Calculations with PBE+U in VASP 6.6.1 gave the volume per atom and maximum atomic spin moment of 20 crystals that contain selenium, which are listed here.

```
crystal              volume per atom (Å³)  max. spin moment of an atom (μB)
Sr2CoSe3O9 (P-1)                     15.9                              2.73
K2CoSe2O6 (C2/m)                     15.6                              2.74
CaGd2Se4 (Pnma)                      27.9                              6.87
Zn2CoSe2O9 (P2_1/m)                  14.1                              2.71
BaGd2FeSe5 (I4/mcm)                  25.6                              6.90
BaMnSe2O7 (Ama2)                     14.4                              4.10
EuSc2Se4 (Pnma)                      24.9                              6.73
EuAl2Se4 (Cccm)                      27.3                              6.74
BaGdAuSe3 (Cmcm)                     27.6                              6.87
Na2V3SeO8 (R-3m)                     12.2                              1.79
Ba2GdAg5Se6 (C2/m)                   26.4                              6.87
CsFeSe2O8 (P321)                     19.1                              4.33
Co2SeO4F2 (C2/c)                     16.9                              2.73
Sr4Co6SeO16 (Fmm2)                   17.2                              2.95
K2MnSe2O7 (P-42_1m)                  18.8                              4.58
VSeO4F (C2/c)                        13.8                              1.88
GdCuPbSe3 (Pnma)                     25.2                              6.87
Gd3In2Cu5Se8 (Cm)                    23.2                              6.87
NbVSeO6 (Ima2)                       14.4                              1.02
RbMnSe2O6 (P6_3mc)                   17.4                              4.18
```

As a rule, though with exceptions, the crystals with a larger volume per atom also have a larger maximum atomic spin moment. The tendency does not hold for Co2SeO4F2 and BaMnSe2O7. Although Co2SeO4F2 has the larger volume per atom, 16.9 Å³ compared with 14.4 Å³, its maximum atomic spin moment of 2.73 μB is smaller than the 4.10 μB of BaMnSe2O7. The tendency also fails for CaGd2Se4 relative to BaGd2FeSe5. With a larger volume per atom of 27.9 Å³ compared with 25.6 Å³, CaGd2Se4 nevertheless shows a smaller maximum atomic spin moment, 6.87 μB against 6.90 μB. Crystals that contain oxygen, 12 in number, average a volume per atom of 15.8 Å³. The rest average 26.0 Å³. Of the crystals listed, CaGd2Se4 has the largest volume per atom (27.9 Å³) and Na2V3SeO8 the smallest volume per atom (12.2 Å³).